Crystals that contain nitrogen: mean nearest-neighbour distance, formation energy and band gap

We calculated mean nearest-neighbour distance, formation energy and band gap for 15 crystals that contain nitrogen. The runs used WC in GPAW 26.7.0. Results are in the table.

```json
[
  {"crystal": "NaN3 (C2/m)", "mean nearest-neighbour distance (Å)": 1.51, "formation energy (eV/atom)": -0.130, "band gap (eV)": 4.0},
  {"crystal": "HfSi5N8 (F-43m)", "mean nearest-neighbour distance (Å)": 1.86, "formation energy (eV/atom)": -1.013, "band gap (eV)": 3.1},
  {"crystal": "Al2InSi3C3N3 (P31m)", "mean nearest-neighbour distance (Å)": 1.87, "formation energy (eV/atom)": -0.595, "band gap (eV)": 2.9},
  {"crystal": "Al3InN4 (Pmmm)", "mean nearest-neighbour distance (Å)": 2.06, "formation energy (eV/atom)": -0.806, "band gap (eV)": 2.5},
  {"crystal": "InSiCN (P3m1)", "mean nearest-neighbour distance (Å)": 1.90, "formation energy (eV/atom)": -0.090, "band gap (eV)": 1.5},
  {"crystal": "YGa2N3 (Immm)", "mean nearest-neighbour distance (Å)": 2.14, "formation energy (eV/atom)": -0.639, "band gap (eV)": 0.9},
  {"crystal": "Hf3N4 (Fd-3m)", "mean nearest-neighbour distance (Å)": 2.11, "formation energy (eV/atom)": -1.687, "band gap (eV)": 0.8},
  {"crystal": "Zr3N4 (Fd-3m)", "mean nearest-neighbour distance (Å)": 2.12, "formation energy (eV/atom)": -1.641, "band gap (eV)": 0.5},
  {"crystal": "Ta2NbCN2 (P-6m2)", "mean nearest-neighbour distance (Å)": 2.22, "formation energy (eV/atom)": -1.000, "band gap (eV)": 0.0},
  {"crystal": "ZrInN2 (P4/nmm)", "mean nearest-neighbour distance (Å)": 2.28, "formation energy (eV/atom)": -0.803, "band gap (eV)": 0.0},
  {"crystal": "VN (NiAs type)", "mean nearest-neighbour distance (Å)": 2.06, "formation energy (eV/atom)": -1.198, "band gap (eV)": 0.0},
  {"crystal": "ZnAgN (half-Heusler)", "mean nearest-neighbour distance (Å)": 2.34, "formation energy (eV/atom)": 0.760, "band gap (eV)": 0.0},
  {"crystal": "ZrInN2 (P4/mmm)", "mean nearest-neighbour distance (Å)": 2.30, "formation energy (eV/atom)": -0.702, "band gap (eV)": 0.0},
  {"crystal": "HfTiN2 (P4/mmm)", "mean nearest-neighbour distance (Å)": 2.19, "formation energy (eV/atom)": -1.847, "band gap (eV)": 0.0},
  {"crystal": "Ta2WCN2 (P-6m2)", "mean nearest-neighbour distance (Å)": 2.19, "formation energy (eV/atom)": -0.741, "band gap (eV)": 0.0}
]
```

Mean band gap: 2.5 eV for the 3 crystals that contain silicon, 0.7 eV for the rest. The trend is negative. Crystals whose band gap is larger usually show a smaller mean nearest-neighbour distance. An exception: YGa2N3 has a larger band gap than VN (0.9 eV, 0.0 eV), but a larger mean nearest-neighbour distance (2.14 Å, 2.06 Å). As a rule, WC underestimates band gaps compared with measurement.